### Calculated work function, mean nearest-neighbour distance and surface energy for films with (100) faces that contain phosphorus

The work function, mean nearest-neighbour distance and surface energy shown here for 9 films with (100) faces that contain phosphorus were obtained by calculation, with PBEsol as the method and GPAW as the program.

| crystal | crystal structure | film | work function (eV) | mean nearest-neighbour distance (Å) | surface energy (J/m²) |
|---|---|---|---|---|---|
| SrPd2P2(100) | I4/mmm | 8.4 Å | 3.798 | 2.4761 | 1.0 |
| ZrVP(100) | Pnma | 6.6 Å | 4.602 | 2.4727 | 2.6 |
| TaNbP2(100) | Imm2 | 6.6 Å | 4.750 | 2.4476 | 3.0 |
| WP(100) | Pnma | 5.7 Å | 5.096 | 2.4277 | 2.5 |
| WP2(100) | C2/m | 3.7 Å | 4.719 | 2.4221 | 1.8 |
| TaVP2(100) | Imm2 | 8.0 Å | 4.779 | 2.3673 | 3.0 |
| Al2BAsP2(100) | I-4m2 | 9.1 Å | 5.003 | 2.1896 | 0.8 |
| InB2P3(100) | Imm2 | 5.1 Å | 5.338 | 2.0436 | 1.1 |
| AlBP2(100) | C2/m | 11.8 Å | 5.275 | 2.0064 | 0.8 |

The largest work function in the table belongs to InB2P3(100), at 5.338 eV, and the smallest to SrPd2P2(100), at 3.798 eV. There is an inverse tendency here: a larger work function usually comes with a smaller mean nearest-neighbour distance. The tendency does not always hold. For WP(100) the work function is 5.096 eV, for TaVP2(100) it is 4.779 eV. The mean nearest-neighbour distance of WP(100) is 2.4277 Å, which is larger than the 2.3673 Å of TaVP2(100). Grouping by whether they contain boron, we find a mean work function of 5.205 eV for the 3 that do and 4.624 eV for those that do not.